# Summary of volume per atom, band gap and density of states near the Fermi level for crystals that contain aluminium

For 19 crystals that contain aluminium we calculated the volume per atom, band gap and density of states near the Fermi level with r2SCAN, running VASP 6.6.1, and the results are summarised below.

| crystal | structure | volume per atom (Å³) | band gap (eV) | DOS within 0.2 eV of the Fermi level (states/eV per atom) |
|---|---|---|---|---|
| AlAg | Cmmm | 16.7 | 0.00 | 0.25 |
| Al5Ni3CuIr | P4mm | 12.3 | 0.00 | 0.30 |
| Hf3TiAl2C2 | P3m1 | 15.9 | 0.00 | 0.30 |
| Al2Ir | I4/mmm | 14.1 | 0.00 | 0.31 |
| AlGaBiN | Pmm2 | 19.5 | 0.00 | 0.33 |
| Al4CuRu | R-3m | 16.3 | 0.00 | 0.36 |
| HfAlNi | P-62m | 15.4 | 0.00 | 0.36 |
| AlSb | Cmcm | 24.9 | 0.00 | 0.38 |
| Y2AlSi2 | Immm | 20.3 | 0.00 | 0.44 |
| Al2Pb | CdI2 type | 22.2 | 0.00 | 0.45 |
| BaAlSn | P-6m2 | 32.5 | 0.00 | 0.45 |
| Nb2AlCu | Pmmm | 15.8 | 0.00 | 0.56 |
| AlMo4P2C | P-3m1 | 14.1 | 0.00 | 0.69 |
| TiAlCoCu | Pmm2 | 13.0 | 0.00 | 0.71 |
| AlWMo | I4mm | 15.5 | 0.00 | 0.74 |
| Zr2TaAlW4 | P4/mmm | 17.4 | 0.00 | 0.95 |
| Ta2AlW | P4_2/mmc | 16.6 | 0.00 | 1.14 |
| Nb3AlPtMo3 | R3 | 16.3 | 0.00 | 1.14 |
| AlNi4 | I4/m | 10.9 | 0.00 | 1.34 |

- BaAlSn has the largest volume per atom in the table (32.5 Å³), and AlNi4 the smallest volume per atom (10.9 Å³).
- In this table there is no clear relation between volume per atom and density of states near the Fermi level.
- Of the crystals listed, 3 contain nickel. Their mean volume per atom is 12.9 Å³, compared with 18.2 Å³ for the rest.